## Calculated density, band gap and mean nearest-neighbour distance of crystals that contain caesium

Please find below the density, band gap and mean nearest-neighbour distance of 7 crystals that contain caesium, which I calculated with PBEsol in GPAW 26.7.0. The mean atomic mass follows from the formula alone and was not calculated.

| crystal | structure | density (g/cm³) | mean atomic mass (u) | band gap (eV) | mean nearest-neighbour distance (Å) |
|---|---|---|---|---|---|
| Cs3Ba | Fm-3m | 2.4 | 134.02 | 0.000 | 4.9063 |
| CsBa | CsCl type | 2.9 | 135.12 | 0.000 | 4.6242 |
| CsNaS | P4/nmm | 3.6 | 62.65 | 2.537 | 3.0597 |
| Cs2LiAsI6 | P4/mmm | 4.7 | 110.91 | 0.000 | 3.0477 |
| CsLuS2 | P6_3/mmc | 5.8 | 93.00 | 1.917 | 2.8701 |
| Cs2AlInBrCl5 | I4mm | 3.6 | 66.48 | 2.421 | 2.6986 |
| Cs2SnF6 | P-3m1 | 4.8 | 55.39 | 5.643 | 2.2354 |

Of the crystals in the table, Cs3Ba has the largest mean nearest-neighbour distance, at 4.9063 Å, and Cs2SnF6 has the smallest mean nearest-neighbour distance, at 2.2354 Å. There is a general tendency for the density to be lower where the mean nearest-neighbour distance is larger. This does not hold for Cs2LiAsI6 and Cs2AlInBrCl5. The mean nearest-neighbour distance of Cs2LiAsI6 is larger, at 3.0477 Å against 2.6986 Å, but its density is higher, at 4.7 g/cm³ against 3.6 g/cm³.